**Minimum direct gap and mean nearest-neighbour distance across a set of crystals of three elements**

For 7 crystals of three elements I calculated the minimum direct gap and mean nearest-neighbour distance with HSEsol, using the unnamed code. The results are in the table. The mean atomic mass was not a result of the calculations but followed from the formula.

```
crystal	structure	minimum direct gap (eV)	mean nearest-neighbour distance (Å)	mean atomic mass (u)
MgCdS2	P4/mmm	2.476	2.6482	50.2
InAgO2	R-3m	2.608	2.0824	63.7
LaLuSe3	Pnma	2.757	2.7860	110.2
SrNiF6	R-3m	4.123	1.8597	32.5
HfTiO4	P2_12_12_1	4.227	1.9436	48.4
TiSnO4	P2_12_12_1	4.424	1.9316	38.4
ZrSiO4	I4_1/amd	6.858	1.6997	30.6
```

Crystals with a larger mean nearest-neighbour distance mostly had a smaller minimum direct gap. This did not hold for LaLuSe3 compared with MgCdS2. With a larger mean nearest-neighbour distance of 2.7860 Å against 2.6482 Å, LaLuSe3 still had a larger minimum direct gap, 2.757 eV against 2.476 eV. Of all the crystals in the table, ZrSiO4 came out with the largest minimum direct gap, 6.858 eV, while MgCdS2 came out with the smallest minimum direct gap, 2.476 eV.